The calculations cover 15 sheets that contain selenium. They were run with PBE0@PBE in GPAW. The table collects the resulting ionisation energy and electron affinity. Structure relaxation was done separately, with PBE+D3(BJ).

| crystal | form | ionisation energy (eV) | electron affinity (eV) |
|---|---|---|---|
| GaSe | 2 layers | 6.177 | 3.32 |
| In2SeS | 2 layers | 6.374 | 3.36 |
| InSe | 3 layers | 6.176 | 4.22 |
| Bi2TeSe2 | parallel, Se over Bi | 6.140 | 4.26 |
| BiSbTeSe2 | 2 layers | 5.746 | 4.35 |
| Bi2Te2Se | 3 layers | 5.380 | 4.37 |
| ZrHf2Se6 | 2 layers | 6.212 | 4.40 |
| Hf2Se3S | single layer | 6.409 | 4.41 |
| Hf3Se2S4 | single layer | 6.663 | 4.41 |
| HfSe2 | 4 layers | 6.244 | 4.46 |
| Zr2Se3S | 2 layers | 6.441 | 4.59 |
| InBiSe3 | single layer | 6.334 | 4.64 |
| SnSeS | single layer | 7.010 | 4.67 |
| Sn2SeS3 | 2 layers | 7.309 | 4.72 |
| SnSe2 | 3 layers | 6.729 | 4.83 |

SnSe2 has the largest electron affinity here, 4.83 eV. GaSe has the smallest, 3.32 eV. The electron affinity and the ionisation energy tend to go together. A larger electron affinity mostly comes with a higher ionisation energy. An exception appears with Bi2Te2Se and GaSe. Of the two, Bi2Te2Se has the larger electron affinity: 4.37 eV versus 3.32 eV. Its ionisation energy, however, is lower: 5.380 eV versus 6.177 eV. Consider the 3 crystals that contain tin. Their electron affinity averages 4.74 eV. For all other crystals, the average is 4.23 eV. Compare Bi2Te2Se with Hf3Se2S4. The electron affinity is almost equal, 4.37 eV against 4.41 eV. The ionisation energy, however, is 5.380 eV against 6.663 eV.